The table lists the band gap, density, formation energy and mean nearest-neighbour distance of 9 crystals of space group Cmcm, calculated with rev-vdW-DF2 in VASP.

| crystal | band gap (eV) | density (g/cm³) | formation energy (eV/atom) | mean nearest-neighbour distance (Å) |
|---|---|---|---|---|
| CoPbH3 | 0.00 | 7.90 | 0.244 | 1.49 |
| CoGeH3 | 0.00 | 4.98 | 0.231 | 1.43 |
| CoSnH3 | 0.00 | 5.73 | 0.200 | 1.47 |
| SnTe | 0.00 | 6.42 | -0.278 | 2.94 |
| SnS | 0.33 | 5.19 | -0.588 | 2.60 |
| AgBiSCl2 | 1.05 | 5.83 | -0.746 | 2.65 |
| Pb3TeO6 | 0.92 | 6.81 | -1.118 | 2.08 |
| Pb2O3 | 0.87 | 9.94 | -1.127 | 2.26 |
| Si2O3 | 0.71 | 3.21 | -2.077 | 1.79 |

As a rule, where the band gap is larger, the formation energy is lower. Exceptions exist. For AgBiSCl2, the band gap is 1.05 eV and the formation energy -0.746 eV/atom, for Si2O3 they are 0.71 eV and -2.077 eV/atom, so the band gap of AgBiSCl2 is larger while its formation energy is higher. The 3 crystals that contain hydrogen have a mean band gap of 0.00 eV, the others one of 0.65 eV.